Density of states near the Fermi level and work function for a set of films that contain cobalt

The table covers 14 films that contain cobalt. Their density of states near the Fermi level and work function were not measured but calculated, using PBE as implemented in CP2K 2026.2. The crystal structures had been relaxed with LDA before these calculations.

```
crystal          crystal structure    film  DOS within 0.2 eV of the Fermi level (states/eV per atom)  work function (eV)
CoPdO2(11-20)                 R-3m   8.4 Å                                                      0.463                4.46
Al2CoCu(010)                  Cmmm  14.0 Å                                                      0.703                4.39
CoNi2O3(001)                  Immm   8.9 Å                                                      0.862                4.72
Al3Co(111)              Cu3Au type  10.8 Å                                                      0.469                4.23
CoSi2(111)                fluorite  12.2 Å                                                      0.512                5.03
Fe2CoNi(110)                P4/mmm   4.0 Å                                                      0.684                4.79
CrCoAs(100)                 P4/nmm   3.5 Å                                                      1.146                4.42
TiVCo2Si2(010)              P2_1/m   7.2 Å                                                      1.075                4.62
Co2PdSi6(10-11)              P-3m1   6.2 Å                                                      0.346                5.00
Co4Ru3(100)                   C2/m  12.4 Å                                                      1.617                4.73
CoNiSi4(11-20)                R-3m   7.5 Å                                                      0.388                5.07
CoNiSiGe(010)               Pmc2_1  11.5 Å                                                      0.355                4.44
CoHgPd2O4(100)                C2/m  11.8 Å                                                      0.518                3.76
Al8Co3(100)                   C2/m   4.0 Å                                                      0.975                4.36
```

Co4Ru3(100) came out with the highest density of states near the Fermi level (1.617 states/eV per atom), while Co2PdSi6(10-11) had the lowest (0.346 states/eV per atom). The table showed no evident trend linking the work function to the density of states near the Fermi level. The 3 crystals that contain palladium had a mean density of states near the Fermi level of 0.442 states/eV per atom, the others one of 0.799 states/eV per atom.